In this section I turn to 13 crystals of the CsCl type. Their formation energy and lattice parameter a, as listed below, come from calculations with r2SCAN that I carried out in VASP.

```json
[
  {"crystal": "TiNb", "formation energy (eV/atom)": 0.09, "a (Å)": 3.268},
  {"crystal": "TiCd", "formation energy (eV/atom)": 0.06, "a (Å)": 3.333},
  {"crystal": "FeNi", "formation energy (eV/atom)": 0.04, "a (Å)": 2.840},
  {"crystal": "ZnCu", "formation energy (eV/atom)": -0.10, "a (Å)": 2.924},
  {"crystal": "InS", "formation energy (eV/atom)": -0.24, "a (Å)": 3.451},
  {"crystal": "ZnNi", "formation energy (eV/atom)": -0.24, "a (Å)": 2.854},
  {"crystal": "ThPb", "formation energy (eV/atom)": -0.28, "a (Å)": 3.933},
  {"crystal": "ScRu", "formation energy (eV/atom)": -0.57, "a (Å)": 3.199},
  {"crystal": "BePd", "formation energy (eV/atom)": -0.58, "a (Å)": 2.815},
  {"crystal": "GaRh", "formation energy (eV/atom)": -0.73, "a (Å)": 3.005},
  {"crystal": "YBi", "formation energy (eV/atom)": -0.75, "a (Å)": 3.884},
  {"crystal": "MgPt", "formation energy (eV/atom)": -0.90, "a (Å)": 3.134},
  {"crystal": "ThSb", "formation energy (eV/atom)": -0.92, "a (Å)": 3.865}
]
```

The formation energy gives little indication of the lattice parameter a here. The two do not appear to be related in any clear way.